For 8 crystals that contain cobalt, the maximum atomic spin moment and density of states near the Fermi level were calculated with SCAN using VASP and are given below. The crystal structures had previously been relaxed with r2SCAN.

```
crystal	structure	max. spin moment of an atom (μB)	DOS within 0.2 eV of the Fermi level (states/eV per atom)
MnCo2Ge	Heusler	3.22	0.33
HfCoIrSi2	Cmme	0.49	0.34
HfCoPtSi2	Cmme	0.94	0.36
Co5IrWMo	Amm2	1.16	0.50
TiAl3Co3W	R-3m	1.65	0.54
CoNiS2	R-3m	0.82	0.57
CoPd3	P6_3/mmc	2.30	1.04
InCo4Bi	P-6m2	1.79	1.18
```

With 3.22 μB, the maximum atomic spin moment of MnCo2Ge is the largest in the table. That of HfCoIrSi2, 0.49 μB, is the smallest. The maximum atomic spin moment and the density of states near the Fermi level vary largely independently of each other in the table.